Below are the phonon-limited resistivity at 300 K and elastic constant C12 of 9 crystals that contain carbon. They were calculated with PBEsol. The program was the unnamed code.

\begin{tabular}{lrr}
\hline
crystal & resistivity from phonons at 300 K (μΩ cm) & C12 (GPa) \\
\hline
NbMoSiC (P3m1) & 81.1 & 229 \\
Ta2Nb2CN3 (P3m1) & 60.6 & 221 \\
Nb4Ru2CN (P-3m1) & 58.0 & 193 \\
TiMoSiC (P6\_3mc) & 28.6 & 133 \\
HfNbCN (P3m1) & 24.0 & 172 \\
Hf2TaNbC4 (P4/mmm) & 19.8 & 192 \\
Ti3AlC2 (P6\_3/mmc) & 16.2 & 81 \\
Ta3WC2 (P3m1) & 15.6 & 168 \\
ZrTaC2 (R-3m) & 15.4 & 143 \\
\hline
\end{tabular}

In most cases, the crystal with the higher phonon-limited resistivity at 300 K also has the higher elastic constant C12. Compare TiMoSiC with Hf2TaNbC4. The phonon-limited resistivity at 300 K is higher for TiMoSiC (28.6 μΩ cm against 19.8 μΩ cm). The elastic constant C12 is lower for TiMoSiC (133 GPa against 192 GPa). This runs against the tendency. The highest elastic constant C12 belongs to NbMoSiC. The lowest elastic constant C12 belongs to Ti3AlC2.